Results for films that contain bismuth: density of states near the Fermi level and surface energy

This table gives the density of states near the Fermi level and surface energy of 15 films that contain bismuth as calculated with PBEsol in GPAW.

<table>
<tr><th>crystal</th><th>crystal structure</th><th>film</th><th>DOS within 0.2 eV of the Fermi level (states/eV per atom)</th><th>surface energy (J/m²)</th></tr>
<tr><td>SrBi3(111)</td><td>Cu3Au type</td><td>5.8 Å</td><td>0.63</td><td>0.46</td></tr>
<tr><td>LuBi(001)</td><td>rock salt</td><td>15.3 Å</td><td>0.15</td><td>0.59</td></tr>
<tr><td>Mg2Bi(010)</td><td>Amm2</td><td>7.1 Å</td><td>0.48</td><td>0.52</td></tr>
<tr><td>Ni3Bi4(001)</td><td>C2/m</td><td>5.4 Å</td><td>0.54</td><td>0.31</td></tr>
<tr><td>MgCuBi(110)</td><td>half-Heusler</td><td>9.0 Å</td><td>0.20</td><td>0.71</td></tr>
<tr><td>InNi2AuBi(11-20)</td><td>P3m1</td><td>4.4 Å</td><td>0.68</td><td>1.05</td></tr>
<tr><td>NaBi(110)</td><td>P4/mmm</td><td>14.4 Å</td><td>0.46</td><td>0.35</td></tr>
<tr><td>PbBi(010)</td><td>P2_1/m</td><td>17.9 Å</td><td>0.50</td><td>0.41</td></tr>
<tr><td>MnGaFeBi(100)</td><td>Pmn2_1</td><td>4.1 Å</td><td>1.00</td><td>1.00</td></tr>
<tr><td>CuBi(11-20)</td><td>NiAs type</td><td>4.3 Å</td><td>0.32</td><td>0.61</td></tr>
<tr><td>ScBi(001)</td><td>rock salt</td><td>14.9 Å</td><td>0.18</td><td>0.58</td></tr>
<tr><td>CuAuSnBi(11-20)</td><td>P3m1</td><td>8.7 Å</td><td>0.45</td><td>0.72</td></tr>
<tr><td>MgBi(11-20)</td><td>WC type</td><td>5.5 Å</td><td>0.53</td><td>0.49</td></tr>
<tr><td>GaCu2Bi(11-20)</td><td>P-6m2</td><td>6.1 Å</td><td>0.62</td><td>0.85</td></tr>
<tr><td>LiPd2Bi(110)</td><td>P4/mmm</td><td>9.7 Å</td><td>0.36</td><td>0.49</td></tr>
</table>

The surface energy and the density of states near the Fermi level show no clear relation in this table. No crystal here exceeds MnGaFeBi(100) in density of states near the Fermi level, which reaches 1.00 states/eV per atom, and none falls below LuBi(001), which comes to 0.15 states/eV per atom.